Comparison of crystals of space group Cmmm by calculated net spin moments per atom

Listed below are the net spin moments per atom of 9 crystals of space group Cmmm, as calculated with r2SCAN in VASP. The geometries used here had been obtained beforehand by relaxation with PBEsol. The mean atomic mass is not a result of the calculations but follows directly from the chemical formula.

| crystal | net moment per atom (μB) | mean atomic mass (u) |
|---|---|---|
| Fe2Sn | 0.00 | 77 |
| TlFe2 | 0.00 | 105 |
| NaMnF4 | 0.67 | 26 |
| YCo3Ni2 | 0.90 | 64 |
| MnNi7 | 1.04 | 58 |
| MnCo2Pt5 | 1.10 | 144 |
| MnCo2Pd5 | 1.18 | 88 |
| MnCo2Ni5 | 1.30 | 58 |
| Mn2NiPt | 2.24 | 91 |

The net spin moment per atom diminishes monotonically as one element is moved down its group: MnCo2Ni5 1.30 μB, MnCo2Pd5 1.18 μB, MnCo2Pt5 1.10 μB. When the crystals are compared by mean atomic mass, no consistent pattern in the net spin moment per atom emerges.